Calculated band gap, electron affinity and surface energy for films with (11-20) faces that contain selenium

The values in the table were obtained from PBE calculations in VASP and cover the band gap, electron affinity and surface energy of 20 films with (11-20) faces that contain selenium.

| crystal | crystal structure | film | band gap (eV) | electron affinity (eV) | surface energy (J/m²) |
|---|---|---|---|---|---|
| Pb2SeS(11-20) | P3m1 | 5.0 Å | 1.8 | 2.759 | 0.15 |
| Pb5SeS4(11-20) | R-3m | 4.3 Å | 1.7 | 3.069 | 0.17 |
| Mg4Te3Se(11-20) | P3m1 | 4.5 Å | 2.9 | 3.078 | 0.26 |
| Zn2SeS(11-20) | R3m | 4.0 Å | 2.6 | 3.358 | 0.25 |
| Zn2CdSe3(11-20) | P3m1 | 4.2 Å | 2.2 | 3.671 | 0.20 |
| Zn5TeSe2S2(11-20) | R3m | 8.1 Å | 1.8 | 3.714 | 0.23 |
| GeSnSe2(11-20) | R3m | 4.1 Å | 1.1 | 3.741 | 0.13 |
| MgZnSe2(11-20) | R3m | 8.3 Å | 2.2 | 3.749 | 0.36 |
| MgCdSe2(11-20) | P3m1 | 6.5 Å | 2.2 | 3.818 | 0.34 |
| Zn3CdSe2S2(11-20) | P3m1 | 6.0 Å | 2.1 | 3.857 | 0.28 |
| Zn3Cd2Te3Se2(11-20) | R3m | 6.6 Å | 1.6 | 3.881 | 0.22 |
| Cd2TeSe(11-20) | P3m1 | 6.8 Å | 1.7 | 3.965 | 0.20 |
| GeSn2Te2Se(11-20) | P3m1 | 8.7 Å | 0.7 | 3.988 | 0.19 |
| Mg2Cd2TeSe3(11-20) | P3m1 | 11.0 Å | 1.7 | 4.051 | 0.26 |
| PdTeSe(11-20) | P3m1 | 4.0 Å | 0.4 | 4.062 | 0.35 |
| InCuSe2(11-20) | R3m | 4.2 Å | 1.2 | 4.095 | 0.20 |
| ZnHgSeS(11-20) | P3m1 | 6.2 Å | 1.6 | 4.297 | 0.20 |
| Cd5SeS4(11-20) | R3m | 8.5 Å | 1.6 | 4.342 | 0.31 |
| ZnHgSe2(11-20) | R3m | 8.5 Å | 1.0 | 4.559 | 0.15 |
| Cd2HgSeS2(11-20) | P3m1 | 8.5 Å | 1.2 | 4.581 | 0.24 |

A larger band gap tended to go with a smaller electron affinity in this set. Mg2Cd2TeSe3(11-20) did not follow this tendency. Its band gap was larger than that of GeSnSe2(11-20) (1.7 eV against 1.1 eV), yet its electron affinity was larger, at 4.051 eV against 3.741 eV.

Likewise, Pb5SeS4(11-20) had an electron affinity of 3.069 eV while MgZnSe2(11-20) had one of 3.749 eV, which was larger, even though MgZnSe2(11-20) had the larger band gap (2.2 eV against 1.7 eV). Averaged over the 4 crystals that contain magnesium, the band gap was 2.2 eV. For the other crystals, the mean was 1.5 eV.